Crystals that contain nitrogen: calculated Fermi velocities

The Fermi velocities of 10 crystals that contain nitrogen are tabulated below. I obtained them from calculations with PBE, carried out in Quantum ESPRESSO. The geometries come from an earlier relaxation with PBEsol. Unlike the calculated columns, the mean atomic mass needs nothing beyond the formula.

| crystal | structure | mean Fermi velocity (×10⁵ m/s) | mean atomic mass (u) |
|---|---|---|---|
| Ni2NF | P-4m2 | 1.68 | 38 |
| Ni2HN | P-4m2 | 1.76 | 33 |
| VN | wurtzite | 2.25 | 32 |
| TiWCN | P3m1 | 2.36 | 64 |
| VSnN2 | R-3m | 4.62 | 49 |
| ZrN | NiAs type | 4.66 | 53 |
| WMoN2 | Pmm2 | 5.54 | 77 |
| MoN | NiAs type | 6.95 | 55 |
| HfNbN2 | P4/mmm | 8.57 | 75 |
| Ta2CN | P4/mmm | 9.68 | 97 |

Of all entries, Ta2CN shows the highest Fermi velocity (9.68 ×10⁵ m/s), while Ni2NF shows the lowest Fermi velocity (1.68 ×10⁵ m/s). Sorting the table by Fermi velocity puts most crystals in a similar order by mean atomic mass, so a higher Fermi velocity usually means a higher mean atomic mass.

An example against the trend: VN has a higher Fermi velocity than Ni2NF, 2.25 ×10⁵ m/s compared with 1.68 ×10⁵ m/s, and still a lower mean atomic mass, 32 u compared with 38 u. A further counterexample is ZrN compared with TiWCN. The Fermi velocity of ZrN is higher (4.66 ×10⁵ m/s vs. 2.36 ×10⁵ m/s), while its mean atomic mass of 53 u is lower than the 64 u I computed for TiWCN.